## Calculated outward shift of the neighbours and maximum shift of a host atom across point defects in crystals that contain oxygen

The outward shift of the neighbours and maximum shift of a host atom of 10 point defects in crystals that contain oxygen fill the table below. None of these numbers is measured. The chgnet package computes them all with CHGNet 0.3.0.

| crystal | crystal structure | defect | mean outward shift of neighbours (Å) | max. shift of a host atom (Å) |
|---|---|---|---|---|
| La2TaNbO8 | P2 | O vacancy (site 4 of 4), cell of 23 atoms | 0.283 | 0.308 |
| ScFe2RuO6 | R3 | Fe vacancy (3-fold site), cell of 39 atoms | 0.246 | 0.248 |
| NaCo5O3F5 | Cm | Co vacancy (next to 4 F and 2 O), cell of 27 atoms | 0.187 | 0.372 |
| Sr2ZnMoO6 | I4/m | O vacancy (6-fold site), cell of 29 atoms | 0.153 | 0.198 |
| AlFeBi2O6 | R3 | Fe vacancy, cell of 39 atoms | 0.112 | 0.335 |
| IrWO6 | P4/mmm | Ir vacancy, cell of 31 atoms | 0.062 | 0.165 |
| MnRh2O4 | spinel | Rh-on-Mn antisite, cell of 28 atoms | 0.030 | 0.044 |
| ScGaCu2O4 | P-3m1 | Cu-on-Sc antisite, cell of 32 atoms | -0.005 | 0.075 |
| TiVO4 | Pc | V-on-Ti antisite, cell of 36 atoms | -0.011 | 0.047 |
| Ta2VO6 | P4_2/mnm | Ta-on-V antisite, cell of 36 atoms | -0.139 | 0.183 |

Crystals with a larger maximum shift of a host atom mostly have a larger outward shift of the neighbours as well. With a maximum shift of a host atom of 0.183 Å, the Ta-on-V antisite in Ta2VO6 outranks the Rh-on-Mn antisite in MnRh2O4 at 0.044 Å. Its outward shift of the neighbours, however, comes out smaller: -0.139 Å for the Ta-on-V antisite in Ta2VO6 against 0.030 Å for the Rh-on-Mn antisite in MnRh2O4. The outward shift of the neighbours ranges from -0.139 Å for the Ta-on-V antisite in Ta2VO6 up to 0.283 Å for the O vacancy in La2TaNbO8.